The 15 films with (100) faces in this table are compared by minimum direct gap and ionisation energy. The calculations used r2SCAN and were run in VASP. The structures used here come from an earlier relaxation with PBEsol.

| crystal | crystal structure | film | minimum direct gap (eV) | ionisation energy (eV) |
|---|---|---|---|---|
| LaSbTe(100) | – | 9 Å, Te at the surface | 0.329 | 4.483 |
| NaAlSi(100) | – | 8 Å, Al at the surface | 0.335 | 3.376 |
| Mg4ZnO5(100) | – | 13 Å, Mg at the surface | 0.522 | 4.388 |
| Al3As2P(100) | I-4m2 | 6.0 Å | 0.790 | 5.658 |
| Zn3Hg3Te2Se4(100) | – | 11 Å, Te at the surface | 0.790 | 5.026 |
| SiGeSn(100) | Imm2 | 8.2 Å, H-capped | 1.154 | 4.625 |
| Sc3Ga2N5(100) | C2/m | 13.5 Å | 1.167 | 4.410 |
| SiGe(100) | I-4m2 | 7.8 Å, H-capped | 1.351 | 4.719 |
| Ag2S(100) | Cmcm | 9.3 Å | 1.935 | 5.797 |
| GeSnO4(100) | P-42_1m | 9.2 Å | 2.198 | 8.419 |
| SnO2(100) | rutile | 7.1 Å | 2.348 | 8.325 |
| La2Si3N4O3(100) | P-42_1m | 3.9 Å | 3.201 | 4.655 |
| Rb2CdCl4(100) | I4/mmm | 13.0 Å | 4.072 | 6.490 |
| ZrHfO4(100) | Pmmn | 3.6 Å | 4.220 | 6.389 |
| ZrTiO4(100) | Pmn2_1 | 3.9 Å | 4.730 | 7.920 |

As a rule, a larger minimum direct gap goes with a higher ionisation energy, though not in every case. Compare ZrHfO4(100) (minimum direct gap 4.220 eV, ionisation energy 6.389 eV) with GeSnO4(100) (minimum direct gap 2.198 eV, ionisation energy 8.419 eV). The minimum direct gap is larger for ZrHfO4(100), but the ionisation energy is lower, contrary to the tendency. Among the 6 crystals that contain oxygen, the minimum direct gap averages 2.870 eV, and among the others it averages 1.325 eV.